## Values of effective electron mass, mean nearest-neighbour distance and minimum direct gap calculated for crystals of three elements

The effective electron mass, mean nearest-neighbour distance and minimum direct gap reported here for 6 crystals of three elements are calculated values. They were obtained with SIESTA, using PBEsol. The column for the mean atomic mass contains no calculated results, since this quantity is determined by the formula.

| crystal | structure | electron mass (mₑ) | mean atomic mass (u) | mean nearest-neighbour distance (Å) | minimum direct gap (eV) |
|---|---|---|---|---|---|
| KInTe2 | I4/mcm | 0.249 | 102 | 3.043 | 1.04 |
| Sr2SnS4 | Ama2 | 0.447 | 60 | 2.563 | 2.39 |
| CdPdO2 | Pmna | 0.498 | 63 | 2.060 | 0.94 |
| K2Na3F5 | I4/mmm | 0.572 | 24 | 2.337 | 5.77 |
| ScAlO3 | C2/c | 2.056 | 24 | 1.913 | 3.96 |
| Rb2NiF6 | Fm-3m | 3.759 | 38 | 2.056 | 1.61 |

The largest mean nearest-neighbour distance in the table is found for KInTe2, at 3.043 Å, and the smallest for ScAlO3, at 1.913 Å. The effective electron masses and mean nearest-neighbour distances in the table are broadly anticorrelated: crystals with a larger effective electron mass mostly show a smaller mean nearest-neighbour distance. Counter to this tendency, the mean nearest-neighbour distance of K2Na3F5 (2.337 Å) is larger than that of CdPdO2 (2.060 Å), even though the effective electron mass of K2Na3F5 is larger (0.572 mₑ vs 0.498 mₑ).